Density of states near the Fermi level and Fermi velocity of crystals of three elements

We calculate the density of states near the Fermi level and Fermi velocity of 12 crystals of three elements. We use LDA and run the calculations in PySCF 2.15.1. The table below shows the results. Before these calculations we relax all structures with PBEsol. The column of mean atomic mass needs no calculation. The formula determines it.

<table>
<tr><th>crystal</th><th>structure</th><th>DOS within 0.2 eV of the Fermi level (states/eV per atom)</th><th>mean Fermi velocity (×10⁵ m/s)</th><th>mean atomic mass (u)</th></tr>
<tr><td>ErNiBi</td><td>half-Heusler</td><td>5.77</td><td>0.320</td><td>144.98</td></tr>
<tr><td>YbGeP2</td><td>P3m1</td><td>1.14</td><td>1.421</td><td>76.91</td></tr>
<tr><td>ScHf2Nb</td><td>Pmm2</td><td>0.97</td><td>2.859</td><td>123.71</td></tr>
<tr><td>FeNiPt</td><td>P3m1</td><td>0.84</td><td>4.142</td><td>103.21</td></tr>
<tr><td>TiAlN2</td><td>P-4m2</td><td>0.56</td><td>3.078</td><td>25.72</td></tr>
<tr><td>GdYGe2</td><td>Amm2</td><td>0.53</td><td>4.362</td><td>97.85</td></tr>
<tr><td>WMoN2</td><td>P-3m1</td><td>0.42</td><td>7.665</td><td>76.95</td></tr>
<tr><td>NbAgP2</td><td>R-3m</td><td>0.37</td><td>3.571</td><td>65.68</td></tr>
<tr><td>TaNbGe2</td><td>Pmm2</td><td>0.37</td><td>6.451</td><td>104.78</td></tr>
<tr><td>Ca2GaSn</td><td>Amm2</td><td>0.32</td><td>4.342</td><td>67.15</td></tr>
<tr><td>TaNbN2</td><td>P-3m1</td><td>0.26</td><td>4.743</td><td>75.47</td></tr>
<tr><td>Si2GeC</td><td>P-4m2</td><td>0.20</td><td>5.059</td><td>35.20</td></tr>
</table>

The density of states near the Fermi level and the Fermi velocity tend to move in opposite directions. A higher density of states near the Fermi level usually goes with a lower Fermi velocity. An exception is WMoN2 against Ca2GaSn. Its density of states near the Fermi level is higher (0.42 states/eV per atom against 0.32 states/eV per atom), yet its Fermi velocity is higher (7.665 ×10⁵ m/s against 4.342 ×10⁵ m/s). GdYGe2 and NbAgP2 give one more counterexample. Here GdYGe2 has the higher density of states near the Fermi level: 0.53 states/eV per atom versus 0.37 states/eV per atom. But the Fermi velocity of GdYGe2 is 4.362 ×10⁵ m/s, and that value is higher than the 3.571 ×10⁵ m/s of NbAgP2. The density of states near the Fermi level ranges from 0.20 states/eV per atom for Si2GeC to 5.77 states/eV per atom for ErNiBi.